What follows is a table of 9 crystals that contain vanadium. The volume per atom and maximum atomic spin moment given for each were calculated in VASP with PBE+U.

| crystal | volume per atom (Å³) | max. spin moment of an atom (μB) |
|---|---|---|
| Rb2V2O5F2 (C2/c) | 20.1 | 0.0 |
| NaCaVO4 (Cmcm) | 14.4 | 0.0 |
| NbVBi3O9 (P2_1) | 13.8 | 1.0 |
| VPbOF4 (Fdd2) | 15.1 | 1.1 |
| Y3VO6 (Cmc2_1) | 13.7 | 1.9 |
| V2AlF9 (Cmcm) | 14.9 | 1.9 |
| VSbO4 (I4_1md) | 11.5 | 1.9 |
| MgV2FeO6 (P1) | 10.5 | 4.2 |
| VMn2Cr3O8 (C2/m) | 11.4 | 4.6 |

Compare VSbO4 and VMn2Cr3O8, whose volume per atom values, 11.5 Å³ and 11.4 Å³, nearly coincide. The maximum atomic spin moment is 1.9 μB for VSbO4 and 4.6 μB for VMn2Cr3O8, a clear difference. Crystals with a larger volume per atom tend to have a smaller maximum atomic spin moment, though the rule is not without exceptions. The tendency does not hold for VPbOF4 and NaCaVO4. Here the crystal with the larger volume per atom, VPbOF4 (15.1 Å³ against 14.4 Å³), has the larger maximum atomic spin moment: 1.1 μB against 0.0 μB. The same kind of exception appears when V2AlF9 is set beside NbVBi3O9. Here V2AlF9 has the larger volume per atom (14.9 Å³, compared with 13.8 Å³), and yet its maximum atomic spin moment is larger (1.9 μB, compared with 1.0 μB).